Below you will find 7 crystals of space group I4_1/amd that contain aluminium. Their lattice parameter c, density and volume per atom were computed with PBEsol in GPAW 26.7.0.

| crystal | c (Å) | density (g/cm³) | volume per atom (Å³) |
|---|---|---|---|
| AlAg | 8.2168 | 6.9 | 16.3 |
| ScAlN2 | 8.3598 | 4.2 | 9.9 |
| NbAl | 8.6326 | 6.0 | 16.5 |
| TiAl | 8.7411 | 3.9 | 16.0 |
| NaAlS2 | 10.4121 | 2.6 | 17.9 |
| ScAlAs2 | 10.5477 | 4.8 | 19.2 |
| AlSb | 10.7912 | 5.6 | 22.2 |

If you compare pairs of crystals, the one with the larger lattice parameter c mostly also has the larger volume per atom. Compare ScAlN2 with AlAg: ScAlN2 has a larger lattice parameter c (8.3598 Å versus 8.2168 Å), and still its volume per atom of 9.9 Å³ is smaller than the 16.3 Å³ of AlAg. AlSb comes out on top in volume per atom, at 22.2 Å³, while ScAlN2 sits at the bottom with 9.9 Å³.